# Table of density, band gap and volume per atom for crystals that contain arsenic

r2SCAN+D3(BJ) calculations in GPAW 26.7.0 supplied the density, band gap and volume per atom of the 16 crystals that contain arsenic in the following table.

```
crystal     structure  density (g/cm³)  band gap (eV)  volume per atom (Å³)
Mg2AsI            R3m             3.35           1.29                  31.1
LiBeAs         P4/nmm             3.56           1.41                  14.1
NbAlAs2Cl2       P2/m             4.56           0.00                  20.7
B4AsN3          P-6m2             2.92           0.22                  11.4
In3SbAs2         P3m1             5.66           0.00                  30.1
GaAs        rock salt             6.46           0.00                  18.6
K2NaAsCl6       Fm-3m             2.43           3.37                  26.6
GaAs             Pa-3             5.77           0.00                  20.8
BAs          wurtzite             5.26           1.32                  13.5
AuAsF4           Cmmm             5.94           0.82                  16.2
As4SeS             Pc             5.16           0.00                  22.0
SbAsI3Cl3          P3             3.80           2.88                  37.4
Ga2AsN          P-4m2             5.77           0.00                  16.4
AlBAs2            R3m             4.31           0.79                  18.1
In2BiAs         P-4m2             6.55           0.00                  32.6
AlB3As4          Imm2             3.62           0.83                  20.6
```

AuAsF4 and AlB3As4 have almost the same band gap (0.82 eV and 0.83 eV) but a clearly different density (5.94 g/cm³ and 3.62 g/cm³). Sorting the table by band gap shows the density decreasing for the most part. A departure from this is found for AuAsF4 and NbAlAs2Cl2. Although the band gap of AuAsF4 is larger (0.82 eV versus 0.00 eV), its density is higher (5.94 g/cm³ versus 4.56 g/cm³). Another exception is found for BAs and B4AsN3. The band gap of BAs (1.32 eV) is larger than that of B4AsN3 (0.22 eV), whereas the density of BAs, at 5.26 g/cm³, is higher than the 2.92 g/cm³ obtained for B4AsN3. Dividing the table by whether the crystals contain chlorine gives a mean band gap of 2.08 eV for the 3 that do and 0.51 eV for those that do not.